## A table of work function and density of states near the Fermi level for films that contain niobium

Here we summarize PW91 calculations in SIESTA 5.4.2 of the work function and density of states near the Fermi level for 10 films that contain niobium. We took the structures as relaxed with PBE and did not relax them again.

| crystal | crystal structure | film | work function (eV) | DOS within 0.2 eV of the Fermi level (states/eV per atom) |
|---|---|---|---|---|
| NbIr3(111) | Cu3Au type | 4.5 Å | 4.49 | 1.21 |
| TiNbSi2(100) | Immm | 5.4 Å | 3.84 | 0.91 |
| Ta2NbRu3(110) | P4/mmm | 6.5 Å | 4.28 | 0.78 |
| TiNbN2(11-20) | P-6m2 | 4.4 Å | 3.29 | 0.75 |
| TiNb3O8(010) | Cmmm | 6.9 Å | 4.11 | 0.69 |
| HfNbN2(010) | C2/m | 7.7 Å | 3.53 | 0.61 |
| TiNbB2(100) | Pmn2_1 | 9.3 Å | 3.67 | 0.54 |
| Hf5NbC6(010) | C2/m | 4.9 Å | 3.10 | 0.49 |
| Ti4NbN5(001) | Immm | 22.8 Å | 2.79 | 0.45 |
| Zr2Ti2NbN5(100) | C2/m | 18.2 Å | 3.72 | 0.41 |

The density of states near the Fermi level spans from 0.41 states/eV per atom for Zr2Ti2NbN5(100) to 1.21 states/eV per atom for NbIr3(111). The density of states near the Fermi level and the work function tend to move in the same direction here, so crystals with a higher density of states near the Fermi level generally have a larger work function. One exception is TiNbN2(11-20), with a density of states near the Fermi level of 0.75 states/eV per atom and a work function of 3.29 eV, compared with Zr2Ti2NbN5(100), with a density of states near the Fermi level of 0.41 states/eV per atom and a work function of 3.72 eV. Its density of states near the Fermi level is higher, but its work function is smaller. Averaged over the 4 crystals that contain nitrogen, the density of states near the Fermi level is 0.55 states/eV per atom. For the rest of the table it is 0.77 states/eV per atom.